### Calculated density, volume per atom and formation energy of crystals that contain strontium

The data set covers 14 crystals that contain strontium. Their density, volume per atom and formation energy are computed values, from MACE-MPA-0+D3(BJ) calculations run in MACE 0.3.16. Mean atomic masses are included for reference and are derived from the formulae, not from the calculations.

| crystal | structure | density (g/cm³) | volume per atom (Å³) | formation energy (eV/atom) | mean atomic mass (u) |
|---|---|---|---|---|---|
| SrC2 | I4/mmm | 3.342 | 18.5 | -0.04 | 37 |
| Sr2OsH6 | Fm-3m | 5.662 | 12.1 | -0.67 | 41 |
| Sr2ZrSnO6 | Fm-3m | 5.704 | 14.0 | -2.98 | 48 |
| BaSrTiSnO6 | I-4 | 6.178 | 13.1 | -2.91 | 49 |
| Sr2TaGaO6 | I4/m | 6.969 | 12.4 | -3.02 | 52 |
| BaSr2Sn3O9 | P4/mmm | 6.489 | 13.9 | -2.47 | 54 |
| Sr3SO2 | P-3m1 | 4.510 | 20.1 | -2.67 | 54 |
| Ba2Sr2Zr3HfO12 | P4mm | 6.174 | 14.7 | -3.49 | 55 |
| SrZr2PbO6 | P4mm | 6.447 | 14.8 | -3.04 | 57 |
| SrCaHf2O6 | P4mm | 6.918 | 13.9 | -3.56 | 58 |
| Ba2Sr2ZrHf3O12 | P4mm | 7.297 | 14.4 | -3.58 | 63 |
| Sr6GeSnO2 | P4/mmm | 4.846 | 25.7 | -1.61 | 75 |
| Sr3SnO | Pm-3m | 4.980 | 26.5 | -1.67 | 80 |
| Sr2TeSe | R-3m | 4.803 | 33.0 | -1.95 | 95 |

Across the set, formation energy ranges from -3.58 eV/atom for Ba2Sr2ZrHf3O12 to -0.04 eV/atom for SrC2. There is a broad tendency for a higher density to go with a lower formation energy. The trend does not hold for Sr2OsH6 and Sr3SO2. Although Sr2OsH6 has the higher density of the two (5.662 g/cm³ versus 4.510 g/cm³), its formation energy of -0.67 eV/atom is higher than that of Sr3SO2 (-2.67 eV/atom). Sr2OsH6 and Sr2ZrSnO6 have nearly the same density (5.662 g/cm³ and 5.704 g/cm³) but clearly different values of formation energy (-0.67 eV/atom and -2.98 eV/atom).